We calculated band gaps for 14 crystals of four elements with r2SCANh, using the unnamed code, and put the results in the table below. For the structures, we started from ones relaxed with r2SCAN. The mean atomic mass follows directly from the chemical formula, so no calculation was needed for it.

| crystal | structure | band gap (eV) | mean atomic mass (u) |
|---|---|---|---|
| CdHgSeS | Pmm2 | 0.85 | 106.0 |
| ZnCdSeS | Pmm2 | 2.05 | 72.2 |
| Pb8Te4SeS3 | R-3m | 1.23 | 146.4 |
| Sc3AlGaN5 | Cmcm | 1.40 | 30.2 |
| MgCdSeS | Pmm2 | 2.73 | 61.9 |
| SnPb3Te2Se2 | Pm | 1.00 | 144.2 |
| LiTaCu2Se4 | P-42m | 2.33 | 78.9 |
| Y2HfGeO7 | Cm | 3.68 | 49.2 |
| Ba2HfTiO6 | P4/mmm | 3.59 | 59.7 |
| PtPb3Te2Se2 | Pm | 0.57 | 153.7 |
| LiTaCu2Te4 | P-42m | 1.75 | 103.2 |
| CdPbSeS | Pmm2 | 1.59 | 107.7 |
| Bi4AsIO4 | C2/m | 0.94 | 110.2 |
| Ge8Te4SeS3 | R-3m | 0.58 | 79.2 |

- The range of band gap runs from 0.57 eV for PtPb3Te2Se2 up to 3.68 eV for Y2HfGeO7.
- Band gap and mean atomic mass mostly pull in opposite directions in this table.
- It doesn't hold for Pb8Te4SeS3 compared with Ge8Te4SeS3. Its band gap is larger (1.23 eV against 0.58 eV), yet its mean atomic mass, at 146.4 u, is higher than that of Ge8Te4SeS3, at 79.2 u.
- LiTaCu2Se4 and Sc3AlGaN5 don't follow it either: LiTaCu2Se4 has the larger band gap, 2.33 eV to 1.40 eV for Sc3AlGaN5, but a mean atomic mass of 78.9 u, which is higher than the 30.2 u of Sc3AlGaN5.
- PtPb3Te2Se2 and Ge8Te4SeS3 have nearly the same band gap, 0.57 eV and 0.58 eV, but their mean atomic mass differs clearly: 153.7 u against 79.2 u.
- Averaged over the 3 crystals that contain oxygen, band gap comes to 2.74 eV. For all the others it's 1.46 eV.

These calculations don't show which of the crystals can be made. A few of them are known only on paper.